Point defects in crystals that contain oxygen compared by defect formation energy, outward shift of the neighbours and maximum gap near the Fermi level

The table covers 11 point defects in crystals that contain oxygen. For each one it lists the defect formation energy, outward shift of the neighbours and maximum gap near the Fermi level, as calculated in Quantum ESPRESSO 7.5 with PBEsol.

```
crystal     crystal structure                                                                                      defect  defect formation energy (eV)  mean outward shift of neighbours (Å)  max. gap near the Fermi level (eV)
MgZn3O4                  P3m1                                                   O vacancy (site 3 of 4), cell of 31 atoms                           5.3                                 -0.08                               0.930
GaCuO2               P6_3/mmc                                                                Ga vacancy, cell of 31 atoms                           6.9                                  0.12                               1.118
SrSiO3       cubic perovskite                                                                 O vacancy, cell of 39 atoms                           5.9                                  0.03                               1.312
Sc2SO2               P6_3/mmc                                                                Sc vacancy, cell of 29 atoms                          10.9                                  0.19                               1.996
ZrTi2Pb3O9                 Cm                                           Zr-on-Ti antisite (5-fold site), cell of 30 atoms                          -0.6                                  0.10                               2.157
BaTiO3                   Pmm2                       Ti vacancy, +1.5% biaxial strain in the (100) plane, cell of 29 atoms                          14.6                                  0.20                               2.427
SiGeO4                   Cmmm  O vacancy (next to 1 Ge and 2 Si), +2% biaxial strain in the (001) plane, cell of 23 atoms                           4.7                                 -0.18                               3.039
Sc2GaInO6                  R3                                           Ga-on-Sc antisite (site 1 of 2), cell of 40 atoms                           4.4                                 -0.07                               3.057
ZrO2                   P2_1/c                                                                Zr vacancy, cell of 23 atoms                          16.7                                  0.22                               3.272
Al3InO6                    R3                                                                In vacancy, cell of 39 atoms                           7.9                                  0.08                               3.618
BeO                  wurtzite                                                                Be vacancy, cell of 35 atoms                           8.8                                  0.17                               7.029
```

The defect formation energy runs from -0.6 eV for the Zr-on-Ti antisite in ZrTi2Pb3O9 up to 16.7 eV for the Zr vacancy in ZrO2. On the whole, defect formation energy and outward shift of the neighbours move in the same direction here. Crystals with a higher defect formation energy mostly show a larger outward shift of the neighbours. The tendency does not hold everywhere. Take the O vacancy in MgZn3O4 and the Zr-on-Ti antisite in ZrTi2Pb3O9: the O vacancy in MgZn3O4 has the higher defect formation energy, 5.3 eV against -0.6 eV, but its outward shift of the neighbours of -0.08 Å is smaller than the 0.10 Å of the Zr-on-Ti antisite in ZrTi2Pb3O9.

All defects here are neutral. Their energies refer to atoms exchanged with the pure elements.